The table below lists volume per atom and density for 14 crystals of space group Fmmm, all calculated with MACE-MPA-0 in MACE.

\begin{tabular}{lrr}
\hline
crystal & volume per atom (Å³) & density (g/cm³) \\
\hline
W2Mo & 15.913 & 16.127 \\
Nb6W & 17.924 & 9.811 \\
Ta2V & 16.749 & 13.643 \\
VZn3 & 14.143 & 7.253 \\
VMo4 & 15.297 & 9.438 \\
ZrSiO4 & 24.407 & 2.079 \\
Fe2Co & 11.700 & 8.072 \\
Nb3W2 & 17.344 & 12.377 \\
Mn2Fe3Ni7 & 11.409 & 8.348 \\
Fe2Ru & 12.897 & 9.131 \\
VMo2Si6 & 13.321 & 5.697 \\
FeNiB & 8.917 & 7.781 \\
In2Fe & 19.282 & 8.195 \\
GeSn & 23.861 & 6.658 \\
\hline
\end{tabular}

Knowing the density of a crystal here tells you little about its volume per atom. For reference: density equals mean atomic mass over volume per atom. Taking u and Å³, the factor 1.6605 converts the result to g/cm³.